Calculated formation energy and mean nearest-neighbour distance of crystals of space group P3m1

Listed below are 16 crystals of space group P3m1 together with their formation energy and mean nearest-neighbour distance, as calculated with LDA in VASP 6.6.1. Only the mean atomic mass is not a calculated quantity here. It is determined by the chemical formula.

| crystal | formation energy (eV/atom) | mean nearest-neighbour distance (Å) | mean atomic mass (u) |
|---|---|---|---|
| Ga5InSbAs5 | -0.223 | 2.4630 | 80.0 |
| Al6SbAs3N2 | -0.399 | 2.1803 | 44.7 |
| ZnHg3Se2S2 | -0.308 | 2.4857 | 111.2 |
| Cd2SbBr | -0.268 | 2.7420 | 106.6 |
| Si3Sn2C | 0.639 | 2.2492 | 55.6 |
| Al3NiCu | -0.466 | 2.4051 | 40.6 |
| HfNbCr2Al2C2 | -0.377 | 2.1850 | 56.7 |
| Ge7C | 0.361 | 2.2757 | 65.1 |
| TaVC | -0.520 | 2.0671 | 81.3 |
| ZrHf2Se5S | -1.391 | 2.6169 | 97.2 |
| TaWMo3P5 | -0.763 | 2.4402 | 80.8 |
| MgZn2O3 | -2.136 | 1.9483 | 33.8 |
| CuSbTe2 | 0.140 | 2.6188 | 110.1 |
| Ga7InN8 | -0.699 | 1.9386 | 44.7 |
| ZrNb2CN2 | -1.281 | 2.2161 | 52.8 |
| ReMoSeS3 | -0.699 | 2.4019 | 76.2 |

Of the crystals in the table, Cd2SbBr has the largest mean nearest-neighbour distance, at 2.7420 Å, and Ga7InN8 the smallest, at 1.9386 Å. There is a general tendency for the mean nearest-neighbour distance to be larger where the mean atomic mass is higher. Compare TaVC with Al3NiCu. Although TaVC has the higher mean atomic mass (81.3 u versus 40.6 u), its mean nearest-neighbour distance of 2.0671 Å is smaller than that of Al3NiCu, which is 2.4051 Å.